# Point defects in crystals that contain aluminium: distance to the site's neighbours and density of states near the Fermi level

Given: the distance to the site's neighbours and density of states near the Fermi level of 17 point defects in crystals that contain aluminium, as calculated with PBEsol in the unnamed plane-wave code.

| crystal | crystal structure | defect | mean distance to neighbours (Å) | DOS within 0.4 eV of the Fermi level (states/eV per atom) |
|---|---|---|---|---|
| Zr3AlIn2 | P4/mmm | Tl-doped, cell of 24 atoms | 3.036 | 0.68 |
| Nb2AlC | P6_3/mmc | 12.5% Cd | 3.005 | 0.38 |
| AlPt3 | I4/mcm | Pb-doped, cell of 32 atoms | 2.841 | 0.54 |
| ScAl3 | Cu3Au type | 25% Ti | 2.831 | 0.33 |
| Al3Cu | C2/m | Si-doped, cell of 36 atoms | 2.759 | 0.34 |
| La2MgZn3Al4 | P-4m2 | Sn-doped, cell of 30 atoms | 2.699 | 0.33 |
| MnAlGe | P4/nmm | 25% Sn | 2.690 | 0.55 |
| Ti2Al3Co | Pmm2 | 8.33% Ga | 2.664 | 0.80 |
| NbAlRu2 | Heusler | Ga-doped, cell of 32 atoms | 2.663 | 0.12 |
| Mn3AlIr4 | Im-3m | Ge-doped, cell of 32 atoms | 2.585 | 0.57 |
| TiAlCu2 | Heusler | V-doped, cell of 32 atoms | 2.560 | 0.52 |
| AlRu | CsCl type | Ge-doped, cell of 32 atoms | 2.548 | 0.70 |
| La2Al7Cu | P4mm | Fe-doped, cell of 40 atoms | 2.367 | 0.39 |
| Ti2AlN | P6_3/mmc | W-doped, cell of 32 atoms | 2.114 | 0.43 |
| Al2NiO4 | spinel | Zn-doped, cell of 56 atoms | 2.073 | 0.40 |
| Nb2AlMo2C3 | P6_3/mmc | 6.25% W | 2.071 | 0.46 |
| Ti3VAl2C2 | P3m1 | Mn-doped, cell of 32 atoms | 1.996 | 0.48 |

Across this table, density of states near the Fermi level and distance to the site's neighbours vary without a clear connection.